Results for sheets that contain iodine: energy above the bulk and mean nearest-neighbour distance

For 7 sheets that contain iodine, energy above the bulk and mean nearest-neighbour distance were calculated with PET-OMat-S+D3(BJ) in UPET and are tabulated below.

```
crystal          form  energy above the bulk (J/m²)  mean nearest-neighbour distance (Å)
HfIN     single layer                         0.379                                 2.44
CrI2         2 layers                         0.271                                 2.73
AsI3     single layer                         0.199                                 2.87
ThTe2I2  single layer                         0.287                                 2.99
SbI3         2 layers                         0.215                                 3.02
SnPbI4       2 layers                         0.188                                 3.20
PbI2     single layer                         0.190                                 3.24
```

Values of mean nearest-neighbour distance run from 2.44 Å (HfIN) up to 3.24 Å (PbI2). Where the mean nearest-neighbour distance is larger, the energy above the bulk is usually lower. One case against the tendency is ThTe2I2 versus CrI2: mean nearest-neighbour distance 2.99 Å against 2.73 Å, but energy above the bulk 0.287 J/m² against 0.271 J/m², so the energy above the bulk of ThTe2I2 is higher.